# Band gap and formation energy of crystals that contain zirconium

For 9 crystals that contain zirconium, we calculated the band gap and formation energy with PBE, using SIESTA. The results are collected in the table below. The mean atomic mass needs no calculation, since it follows from the chemical formula alone.

```
crystal      structure  band gap (eV)  mean atomic mass (u)  formation energy (eV/atom)
Zr2TiNbSi4        Pmmm            0.0                  54.4                     -0.4907
ZrGe5N8           R-3m            0.3                  40.5                     -0.2010
ZrSiO4          Pmc2_1            4.4                  30.6                     -3.0071
Ba3ZrHfSnO9       Amm2            3.3                  63.0                     -3.0472
Zr5Bi3As      P6_3/mcm            0.0                 128.7                     -0.5477
ZrWN2O2             Cm            1.2                  55.8                     -1.8831
ZrHf5Ga2N2          Cm            0.0                 115.1                     -1.1024
ZrTiN           Pmn2_1            0.0                  51.0                     -1.3771
ZrHf2TiO8        P-4m2            2.3                  52.0                     -3.3226
```

As a rule, though not without exceptions, the crystals with the larger band gaps show the lower formation energies. ZrGe5N8 runs against this trend. Its band gap is larger than that of ZrHf5Ga2N2 (0.3 eV against 0.0 eV), yet its formation energy is higher (-0.2010 eV/atom against -1.1024 eV/atom). The same kind of deviation appears for ZrSiO4 relative to ZrHf2TiO8, since ZrSiO4 combines a larger band gap (4.4 eV, compared with 2.3 eV) with a higher formation energy (-3.0071 eV/atom, compared with -3.3226 eV/atom). Taking only the 4 crystals that contain oxygen, the mean band gap comes to 2.8 eV. Over all other entries it is 0.1 eV.